Results for point defects in crystals that contain indium: maximum atomic spin moment and gap between filled and empty levels

For 6 point defects in crystals that contain indium, the maximum atomic spin moment and gap between filled and empty levels were calculated with r2SCAN using VASP, and the results are given below. Before these calculations, the structures had been relaxed with PBE.

| crystal | crystal structure | defect | max. spin moment of an atom (μB) | gap between filled and empty levels (eV) |
|---|---|---|---|---|
| Al3InO6 | R3 | 16.7% N | 0.6 | 1.127 |
| AlInO3 | R32 | 16.7% N | 0.6 | 1.096 |
| LiInO2 | I4_1/amd | Zn-doped, cell of 32 atoms | 0.2 | 0.020 |
| ScGa2InO6 | R3 | Cd-doped, cell of 40 atoms | 0.1 | 0.000 |
| In2O3 | Ia-3 | In vacancy (site 1 of 2), cell of 39 atoms | 0.5 | 0.000 |
| ScInN2 | R-3m | N vacancy, cell of 27 atoms | 0.1 | 0.000 |

A larger maximum atomic spin moment generally went together with a larger gap between filled and empty levels. The In vacancy in In2O3 was an exception when compared with Zn-doped LiInO2. Its maximum atomic spin moment was larger, 0.5 μB against 0.2 μB, and yet its gap between filled and empty levels was smaller, 0.000 eV against 0.020 eV.